**Progress table: maximum gap near the Fermi level and distance to the site's neighbours of point defects in crystals that contain sulfur**

So far I have finished 13 point defects in crystals that contain sulfur. The table shows their maximum gap near the Fermi level and distance to the site's neighbours, all calculated with rVV10 in the unnamed code.

| crystal | crystal structure | defect | max. gap near the Fermi level (eV) | mean distance to neighbours (Å) |
|---|---|---|---|---|
| GaS | P6_3/mmc | Al-doped, cell of 32 atoms | 1.13 | 2.364 |
| HfS2 | CdI2 type | Sr-doped, cell of 27 atoms | 1.13 | 2.854 |
| SnS | Pnma | Cl-doped, +2.4% biaxial strain in the (100) plane, cell of 32 atoms | 1.01 | 2.972 |
| PdGeS3 | C2/m | 25% Pt | 0.97 | 2.365 |
| SnS2 | CdI2 type | 5.56% Si | 0.97 | 2.407 |
| HfS3 | P2_1/m | Nb-doped, cell of 48 atoms | 0.90 | 2.603 |
| Ga8Se5S3 | P3m1 | Te-doped, cell of 48 atoms | 0.44 | 2.683 |
| WS2 | P6_3/mmc | Zr-doped, cell of 24 atoms | 0.42 | 2.527 |
| Sb2S3 | Pnma | Pd-doped, cell of 40 atoms | 0.39 | 2.473 |
| Mo4Te3Se4S | Pm | P-doped, cell of 24 atoms | 0.30 | 2.421 |
| SnPbSeS | Pmc2_1 | 25% Sb | 0.29 | 3.070 |
| MoS2 | P6_3/mmc | 12.5% Hf | 0.26 | 2.510 |
| WMoTe3S | P3m1 | V-doped, cell of 24 atoms | 0.24 | 2.702 |

Although SnS2 with 5.56% Si (2.407 Å) and P-doped Mo4Te3Se4S (2.421 Å) are nearly equal in distance to the site's neighbours, they differ clearly in maximum gap near the Fermi level, with 0.97 eV and 0.30 eV respectively. I see no clear relation between distance to the site's neighbours and maximum gap near the Fermi level in this table. Among the crystals that contain molybdenum, 3 in all, the maximum gap near the Fermi level averages 0.27 eV, against 0.77 eV for the others.